Here are 16 crystals that contain bismuth with their Poisson's ratio and Debye temperature, all calculated with PBEsol in VASP.

```
crystal         structure  Poisson's ratio  elastic Debye temperature (K)
CaPbBi2            P4/mmm           0.3921                         118.27
AgBiS2               R-3m           0.3750                         202.57
YBiO3               P-3m1           0.3689                         308.33
TaRuBi       half-Heusler           0.3527                         252.99
Ca2TaBiO6            C2/m           0.3239                         400.85
LaPtBi       half-Heusler           0.3182                         201.97
Mg3BiSb              C2/m           0.3181                         208.72
In4GeBi2Te          I-42m           0.3141                         162.54
GaInBiAs             Pmm2           0.3138                         189.09
Bi4S3                R-3m           0.3118                         166.51
Sc2BiSb            P4/mmm           0.2839                         252.09
Cs2NaBiCl6          Fm-3m           0.2805                         173.39
BiSb                  R3m           0.2680                         171.12
LiBiO3               R-3c           0.2660                         428.91
Ba2Mg4BiAs3            Cm           0.2207                         275.02
Li9Bi2Sb             Immm           0.1866                         289.03
```

The Debye temperature is highest for LiBiO3, at 428.91 K, and lowest for CaPbBi2, at 118.27 K. In this table, the Debye temperature does not follow the Poisson's ratio in any clear way. Compare BiSb and LiBiO3. Their Poisson's ratio is nearly equal, 0.2680 against 0.2660, yet the Debye temperature is 171.12 K for the one and 428.91 K for the other. Of the crystals in the table, 3 contain oxygen. Their mean Debye temperature is 379.36 K, against 204.87 K for the others.